### Computed density and volume per atom across crystals of space group Pnma that contain silicon

What follows is a table of density and volume per atom for 12 crystals of space group Pnma that contain silicon, computed with PBEsol in SIESTA. Keep in mind that the mean atomic mass is simply worked out from the formula.

| crystal | density (g/cm³) | mean atomic mass (u) | volume per atom (Å³) |
|---|---|---|---|
| PtSi | 12.38 | 112 | 14.963 |
| Ba2Si | 4.60 | 101 | 36.434 |
| LaSi | 5.57 | 83 | 24.877 |
| Sr2Si | 3.50 | 68 | 32.143 |
| ZrSi | 5.71 | 60 | 17.357 |
| CoNiSi | 7.72 | 49 | 10.441 |
| TiCoSi | 5.87 | 45 | 12.719 |
| TiNiSi | 5.79 | 45 | 12.881 |
| ScCoSi | 5.13 | 44 | 14.235 |
| NiSi | 6.11 | 43 | 11.800 |
| TiSi | 4.32 | 38 | 14.596 |
| Ca2Si | 2.25 | 36 | 26.638 |

Crystals with a larger volume per atom mostly have a lower density, though not in every case. PtSi goes against this: its volume per atom is larger than that of TiCoSi (14.963 Å³ against 12.719 Å³), yet its density is higher, 12.38 g/cm³ against 5.87 g/cm³.

The reason PtSi is denser than TiCoSi despite its larger volume per atom is the mean atomic mass, 112 u for PtSi against 45 u for TiCoSi. Since density is that mass divided by the volume per atom, this difference outweighs the larger volume. LaSi and TiSi break the pattern as well. The volume per atom of LaSi is larger, at 24.877 Å³ compared with 14.596 Å³, but its density (5.57 g/cm³) is higher than that of TiSi (4.32 g/cm³). Although LaSi has the larger volume per atom, it is still denser than TiSi, because its atoms are heavier on average: 83 u against 38 u. Density is mean atomic mass over volume per atom, so the heavier atoms more than make up for the extra space. Ba2Si has the largest volume per atom here (36.434 Å³), and CoNiSi the smallest (10.441 Å³).